**Table of volume per atom and density for crystals that contain zinc**

The table below covers 7 crystals that contain zinc. Its columns give the volume per atom and density. None of these values was measured. They come from Stillinger-Weber calculations in LAMMPS.

```
crystal       structure  volume per atom (Å³)  density (g/cm³)
ZnCd5Se6             R3                 26.81              5.7
Zn3Cd3Te4Se2         Pm                 28.99              5.7
Zn2SeS            I-42d                 21.48              4.7
Zn3CdHgTe5           Cm                 30.45              6.3
Zn2Cd3HgTe6          Cm                 31.96              6.2
Zn4CdTeSe4          R3m                 24.77              5.5
ZnCd2TeSe2         P3m1                 27.94              5.7
```

Of all crystals here, Zn3CdHgTe5 has the highest density: 6.3 g/cm³. Zn2SeS has the lowest density: 4.7 g/cm³. Crystals with a larger volume per atom tend to have a higher density as well. The tendency does not always hold. For Zn2Cd3HgTe6 the volume per atom is 31.96 Å³, for Zn3CdHgTe5 it is 30.45 Å³. The density of Zn2Cd3HgTe6 is 6.2 g/cm³, which is lower than the 6.3 g/cm³ of Zn3CdHgTe5. To get the density, divide the mean atomic mass (in u) by the volume per atom (in Å³). Then multiply by 1.6605 for a result in g/cm³.